**Computed densities of states near the Fermi level: crystals that contain indium**

For 10 crystals that contain indium, densities of states near the Fermi level were calculated with MS2 in VASP 6.6.1 and are tabulated below. Relaxation of the structures was done earlier with r2SCAN. Unlike the other columns, the mean atomic mass follows from the formula alone.

```
crystal  structure  DOS within 0.2 eV of the Fermi level (states/eV per atom)  mean atomic mass (u)
InB4Sb5         Cm                                                      0.082                 76.69
GaInSbN     Pmc2_1                                                      0.113                 80.08
InPd2P      Pmn2_1                                                      0.266                 89.66
InPd2Sb     Pmn2_1                                                      0.269                112.36
InPd2As     Pmn2_1                                                      0.280                100.65
LuInAu2    Heusler                                                      0.402                170.93
InSiPb    P6_3/mmc                                                      0.437                116.70
In2BSb3      P-3m1                                                      0.439                100.95
InBi     NiAs type                                                      0.558                161.90
InSb     rock salt                                                      0.630                118.29
```

The density of states near the Fermi level spans from 0.082 states/eV per atom for InB4Sb5 to 0.630 states/eV per atom for InSb. A higher density of states near the Fermi level mostly goes with a higher mean atomic mass. One case against the tendency is In2BSb3 versus LuInAu2: density of states near the Fermi level 0.439 states/eV per atom against 0.402 states/eV per atom, but mean atomic mass 100.95 u against 170.93 u, so the mean atomic mass of In2BSb3 is lower. Going down the group, the density of states near the Fermi level changes direction: InPd2P 0.266 states/eV per atom, InPd2As 0.280 states/eV per atom, InPd2Sb 0.269 states/eV per atom.